**Calculated ionisation energy, band gap and electron affinity of films with (010) faces**

Table below has 12 films with (010) faces. Columns: ionisation energy, band gap and electron affinity. All values calculated with revPBE in GPAW. Before these runs, all structures were relaxed with PBE.

| crystal | crystal structure | film | ionisation energy (eV) | band gap (eV) | electron affinity (eV) |
|---|---|---|---|---|---|
| Sb4Te5Se(010) | C2/m | 8.5 Å | 4.6 | 0.9 | 3.73 |
| Ta2O5(010) | Pmmn | 13.1 Å | 5.5 | 0.9 | 4.59 |
| AlIn3P4(010) | Cm | 4.1 Å | 5.4 | 2.1 | 3.35 |
| Zr2SnO6(010) | – | 8 Å, Sn at the surface | 5.7 | 1.7 | 3.99 |
| ZrO2(010) | P2_1/c | 7.9 Å | 3.7 | 2.1 | 1.54 |
| Zr2TiO6(010) | – | 8 Å, Ti at the surface | 4.9 | 2.3 | 2.56 |
| AlGaInP3(010) | Cm | 8.0 Å | 5.4 | 1.5 | 3.92 |
| ZnGeN2(010) | Pna2_1 | 9.7 Å | 5.9 | 1.6 | 4.34 |
| TiSiO4(010) | Cmmm | 12.7 Å | 7.5 | 1.2 | 6.30 |
| Ge2TeS(010) | Cm | 6.1 Å | 4.9 | 1.0 | 3.91 |
| SnS(010) | Pnma | 6.0 Å | 5.0 | 0.9 | 4.14 |
| TiGeO4(010) | Cmmm | 16.3 Å | 7.5 | 1.1 | 6.38 |

Average ionisation energy: 6.6 eV over the 3 crystals that contain titanium, 5.1 eV over all others. Trend: larger electron affinity, higher ionisation energy. It holds for most rows, not all. One case that does not fit: Ge2TeS(010) against AlIn3P4(010). The electron affinity of Ge2TeS(010) is larger (3.91 eV against 3.35 eV). Its ionisation energy is lower (4.9 eV against 5.4 eV).